Calculated substitution energy and distance to the site's neighbours of point defects in crystals that contain oxygen

Listed below are substitution energy and distance to the site's neighbours for 9 point defects in crystals that contain oxygen. None of the values is measured, since all come from MACE-MPA-0 calculations in MACE 0.3.16.

| crystal | crystal structure | defect | substitution energy (eV) | mean distance to neighbours (Å) |
|---|---|---|---|---|
| SiO2 | P3_121 | B-doped, cell of 27 atoms | 3.65 | 1.474 |
| Mg3CdO4 | P-4m2 | Al-doped, cell of 32 atoms | -1.03 | 1.819 |
| YNbO4 | P2/c | N-doped, cell of 24 atoms | 4.56 | 1.940 |
| KNbO3 | R3m | Zr-doped, cell of 35 atoms | -0.45 | 2.054 |
| Zr3GeO8 | Cmmm | In-doped, cell of 48 atoms | 6.27 | 2.194 |
| ZrO2 | P2_1/c | Ga-doped, cell of 24 atoms | 6.65 | 2.199 |
| LuCu2O4 | I4_1/a | Cd-doped, cell of 28 atoms | -0.10 | 2.214 |
| SrRuO3 | Imma | Ca-doped, cell of 30 atoms | -0.03 | 2.399 |
| NaCaSiHO4 | P2_1 | Li-doped, cell of 32 atoms | -0.19 | 2.407 |

Within this table, the distance to the site's neighbours and the substitution energy show no evident correlation. The substitution energy ranges from -1.03 eV for Al-doped Mg3CdO4 to 6.65 eV for Ga-doped ZrO2. A similar distance to the site's neighbours does not imply a similar substitution energy. In-doped Zr3GeO8 and Cd-doped LuCu2O4 have distances to the site's neighbours of 2.194 Å and 2.214 Å but substitution energies of 6.27 eV and -0.10 eV. The defects are neutral. Their energies refer to atoms exchanged with the pure elements.